Density and mean nearest-neighbour distance across a set of crystals of space group P4/mmm

I ran MACE-MPA-0 calculations in MACE 0.3.16 for 19 crystals of space group P4/mmm, and the table gives the resulting density and mean nearest-neighbour distance. The mean atomic mass was not a result of the calculations but followed from the formula.

```
crystal,mean atomic mass (u),density (g/cm³),mean nearest-neighbour distance (Å)
PbSnS2,98,6.189,2.9672
CsAgGe2Cl6,60,3.498,2.7720
TiFePd6,93,10.242,2.7689
NiRh,81,10.530,2.6008
ScGa5Co,65,6.588,2.5761
Co2NiPt,93,12.529,2.5728
AlGaCo2,54,7.575,2.4809
CoRuSi4,45,5.406,2.3539
Ba4Zr3HfO12,60,6.483,2.2914
Zr3SnPb2O9,63,7.103,2.2709
Ba3Nb2SnO9,57,6.533,2.2529
Sr3ZrHf2O9,57,6.577,2.2449
VMoC2,43,7.261,2.1367
Zn3GeO4,42,6.169,2.1298
Sr2TiCrO6,37,5.104,2.1185
NaCa2Ta3O10,50,5.766,2.0764
Sr2MnCoO5,41,5.198,2.0533
Zn2Fe6BN,49,7.369,2.0412
Al7GaN8,23,4.528,2.0154
```

There was a general tendency for a larger mean nearest-neighbour distance to go with a higher mean atomic mass. CsAgGe2Cl6 and Co2NiPt did not fit this. The mean nearest-neighbour distance of CsAgGe2Cl6 was larger (2.7720 Å against 2.5728 Å), but its mean atomic mass was lower, 60 u against 93 u. I found a further exception in CoRuSi4 compared with Sr3ZrHf2O9. The mean nearest-neighbour distance of CoRuSi4 was larger (2.3539 Å vs. 2.2449 Å), but the mean atomic mass of CoRuSi4 was lower (45 u vs. 57 u). A close pair in mean nearest-neighbour distance was CsAgGe2Cl6 and TiFePd6, at 2.7720 Å and 2.7689 Å. Their mean atomic mass was not close at all: 60 u and 93 u. In terms of mean nearest-neighbour distance, PbSnS2 was at the top with 2.9672 Å and Al7GaN8 at the bottom with 2.0154 Å.